This table covers 6 point defects in crystals that contain niobium. Its columns hold the maximum atomic spin moment, change in volume per atom and distance to the site's neighbours, which we obtain from PBEsol calculations in VASP.

\begin{tabular}{lrrrrr}
\hline
crystal & crystal structure & defect & max. spin moment of an atom (μB) & change in volume (\%) & mean distance to neighbours (Å) \\
\hline
TaNbCr4 & F-43m & Mn-doped, cell of 24 atoms & 2.9 & -1.41 & 2.834 \\
Nb3Pt & Pm-3n & 12.5\% Fe & 0.9 & -0.66 & 2.814 \\
TaNbO5 & Pmc2\_1 & N-doped, cell of 28 atoms & 0.5 & -0.22 & 2.071 \\
TaNb3Co8 & R3m & 12.5\% Fe & 1.0 & 0.32 & 2.347 \\
ScNbPb2O6 & Amm2 & 16.7\% N & 0.5 & 1.53 & 2.137 \\
NbCo6Mo & P-6m2 & Au-doped, cell of 24 atoms & 0.4 & 3.01 & 2.598 \\
\hline
\end{tabular}

Where the maximum atomic spin moment is larger, the change in volume per atom tends to be smaller. TaNb3Co8 with 12.5% Fe and Nb3Pt with 12.5% Fe break the tendency. The maximum atomic spin moment is larger for TaNb3Co8 with 12.5% Fe (1.0 μB, against 0.9 μB), while the change in volume per atom is larger for TaNb3Co8 with 12.5% Fe (0.32 %, against -0.66 %). The 3 crystals that contain tantalum have a mean change in volume per atom of -0.44 %, while the others average 1.29 %.